Calculated distance to the site's neighbours and density of states near the Fermi level of point defects in crystals that contain germanium

The table below lists the distance to the site's neighbours and density of states near the Fermi level of 12 point defects in crystals that contain germanium, calculated with LAK in VASP 6.6.1.

\begin{tabular}{lrrrr}
\hline
crystal & crystal structure & defect & mean distance to neighbours (Å) & DOS within 0.4 eV of the Fermi level (states/eV per atom) \\
\hline
V3Ge & Pm-3n & 16.7\% Mo & 2.8080 & 0.99 \\
Hf5Ge3 & P6\_3/mcm & 16.7\% Al & 2.9536 & 0.47 \\
NbGe2 & P6\_222 & 16.7\% Ta & 2.8303 & 0.33 \\
Ti3GeC2 & P6\_3/mmc & 25\% Sn & 3.0577 & 0.31 \\
Pd4Si3Ge & Pm & 16.7\% Sb, −3\% biaxial strain in the (010) plane & 2.7557 & 0.28 \\
TaGe2 & P6\_222 & 16.7\% Zn & 2.8136 & 0.27 \\
Pt3IrSi3Ge & Pm & 8.33\% Ga & 2.7536 & 0.25 \\
Si3Ge & C2 & 25\% Sb & 2.6508 & 0.20 \\
Si4GeSn3 & P2 & 25\% Bi & 2.8435 & 0.20 \\
SiGeSn & P3m1 & 25\% Ga & 2.5401 & 0.18 \\
W3Si5Ge & Fmm2 & As-doped, cell of 27 atoms & 2.6728 & 0.14 \\
Si2GeC & P3m1 & 25\% B & 2.0733 & 0.12 \\
\hline
\end{tabular}

For density of states near the Fermi level, the extremes are V3Ge with 16.7% Mo with 0.99 states/eV per atom and Si2GeC with 25% B with 0.12 states/eV per atom. In general, a higher density of states near the Fermi level goes with a larger distance to the site's neighbours in this table, though not in every case. This does not hold for Pd4Si3Ge with 16.7% Sb and Si4GeSn3 with 25% Bi. The density of states near the Fermi level of Pd4Si3Ge with 16.7% Sb is higher (0.28 states/eV per atom against 0.20 states/eV per atom), while its distance to the site's neighbours is smaller (2.7557 Å against 2.8435 Å).